## Results for films that contain indium: surface energy and mean nearest-neighbour distance

The table below lists the surface energy and mean nearest-neighbour distance of 9 films that contain indium, all of which I calculated with PET-MAD-S 1.6+D3(BJ) in UPET.

| crystal | crystal structure | film | surface energy (J/m²) | mean nearest-neighbour distance (Å) |
|---|---|---|---|---|
| Ga3In2SbAs4(100) | I-4m2 | 4.2 Å | 0.594 | 2.4821 |
| AlInSbAs(11-20) | P3m1 | 8.6 Å | 0.653 | 2.5279 |
| AlIn4Sb2P3(11-20) | R3m | 8.6 Å | 0.690 | 2.5293 |
| Al2InBP4(11-20) | P3m1 | 5.6 Å | 0.772 | 2.2052 |
| InP(110) | zinc blende | 8.2 Å | 0.849 | 2.5182 |
| Al2GaInN4(010) | Cm | 8.1 Å | 2.140 | 1.8829 |
| Sc2InN3(100) | P2_1/m | 11.1 Å | 3.011 | 2.1558 |
| Y2Sc2InN5(100) | C2/m | 9.5 Å | 3.520 | 2.1244 |
| Sc4InN5(100) | C2/m | 9.2 Å | 3.892 | 2.0854 |

Of all the crystals in the table, AlIn4Sb2P3(11-20) has the largest mean nearest-neighbour distance (2.5293 Å) and Al2GaInN4(010) the smallest (1.8829 Å). When I compared the mean nearest-neighbour distance with the surface energy, a larger mean nearest-neighbour distance was most of the time linked to a lower surface energy. An example that breaks the pattern is AlIn4Sb2P3(11-20) compared with Ga3In2SbAs4(100). Its mean nearest-neighbour distance (2.5293 Å) is larger than that of Ga3In2SbAs4(100) (2.4821 Å), and still its surface energy (0.690 J/m²) is higher than the 0.594 J/m² of Ga3In2SbAs4(100). The comparison of Y2Sc2InN5(100) with Al2GaInN4(010) breaks the tendency too: Y2Sc2InN5(100) has a larger mean nearest-neighbour distance, 2.1244 Å rather than 1.8829 Å, but a surface energy that is higher, 3.520 J/m² rather than 2.140 J/m².